**Elastic constant C11, elastic constant C12 and effective hole mass of crystals of four elements**

Below are the elastic constant C11, elastic constant C12 and effective hole mass of 7 crystals of four elements. None of these numbers are measured. They come from HISS calculations done in the unnamed code.

| crystal | structure | C11 (GPa) | C12 (GPa) | hole mass (mₑ) |
|---|---|---|---|---|
| HfMnIrGe | F-43m | 377 | 154 | 0.258 |
| ZrMnIrGe | F-43m | 363 | 149 | 0.275 |
| Zn2AlAuTe4 | I-42m | 77 | 43 | 0.321 |
| MgCu2SiSe4 | I-42m | 91 | 56 | 0.461 |
| MgAg2SiSe4 | I-42m | 69 | 48 | 0.823 |
| Mg2AlAgSe4 | I-42m | 72 | 47 | 1.454 |
| Zn2SiSnO6 | R3 | 467 | 196 | 2.619 |

The effective hole mass is largest for Zn2SiSnO6, with 2.619 mₑ, and smallest for HfMnIrGe, with 0.258 mₑ. For these crystals, knowing the effective hole mass does not help much in guessing the elastic constant C11.